## Results for crystals that contain lithium: volume per atom and band gap

Calculations with PBE+D3, run in CP2K 2026.2, provide the volume per atom and band gap of the 10 crystals that contain lithium below. The formula of each crystal fixes its mean atomic mass, so this column is not a calculated result.

| crystal | structure | mean atomic mass (u) | volume per atom (Å³) | band gap (eV) |
|---|---|---|---|---|
| LiCl | zinc blende | 21.20 | 20.047 | 6.044 |
| LiF | rock salt | 12.97 | 8.028 | 9.229 |
| LiHS | Ama2 | 13.34 | 15.253 | 3.357 |
| BaSrLi2B6S12 | P1 | 31.29 | 21.295 | 2.826 |
| Li2CdCl4 | spinel | 38.30 | 21.585 | 3.670 |
| Li4Te6CO | P-62m | 68.45 | 23.042 | 0.000 |
| Li3Cd | Fm-3m | 33.31 | 17.435 | 0.000 |
| SrLiAl3P4 | P-43m | 33.27 | 22.429 | 1.407 |
| Li2AgBr3 | C2/m | 60.24 | 21.995 | 2.428 |
| KLiSO | P3m1 | 23.52 | 20.634 | 0.527 |

The table places Li4Te6CO at the top in volume per atom with 23.042 Å³ and LiF at the bottom with 8.028 Å³. In most pairs of crystals, the one with the larger volume per atom also has the higher mean atomic mass. One exception involves BaSrLi2B6S12 and Li3Cd. The volume per atom of BaSrLi2B6S12 (21.295 Å³) exceeds that of Li3Cd (17.435 Å³), while its mean atomic mass (31.29 u) is lower than that of Li3Cd (33.31 u). The tendency fails for SrLiAl3P4 and Li2CdCl4 too. Here SrLiAl3P4 has the larger volume per atom, 22.429 Å³ against 21.585 Å³, but its mean atomic mass (33.27 u) is lower than that of Li2CdCl4 (38.30 u). The volume per atom hardly differs between SrLiAl3P4 and Li2AgBr3, at 22.429 Å³ and 21.995 Å³, while the mean atomic mass differs clearly, at 33.27 u and 60.24 u.